Listed below are the minimum direct gaps of 13 crystals that contain carbon, as calculated with LDA in SIESTA. Before these calculations, the crystal structures had been relaxed with PBE. Mean atomic masses are derived from the formulas and do not come from the calculations.

```
crystal      structure  mean atomic mass (u)  minimum direct gap (eV)
HfC             P6_3mc                  95.3                     0.80
ZrCdSeC           P3m1                  73.7                     1.07
SnC        zinc blende                  65.4                     0.92
HfSiC2          P6_3mc                  57.6                     0.98
PbCO3             Pnma                  53.4                     3.10
Si5SnPbC5           P3                  43.9                     1.45
HfCO4               Cc                  42.4                     4.26
Si4SnC5          I-4m2                  29.1                     1.17
Si6SnC7          I-4m2                  26.5                     1.04
Si7SnC8            R3m                  25.7                     2.28
Si4GeC5          I-4m2                  24.5                     1.51
SiC                R3m                  20.0                     3.20
CaCN2             R-3m                  20.0                     4.22
```

The largest minimum direct gap in the table belongs to HfCO4, at 4.26 eV, and the smallest to HfC, at 0.80 eV. Crystals with a higher mean atomic mass mostly have a smaller minimum direct gap, though not every pair follows this. For PbCO3 and Si6SnC7 the tendency is reversed: mean atomic mass 53.4 u against 26.5 u, minimum direct gap 3.10 eV against 1.04 eV, so PbCO3 has the higher mean atomic mass but the larger minimum direct gap.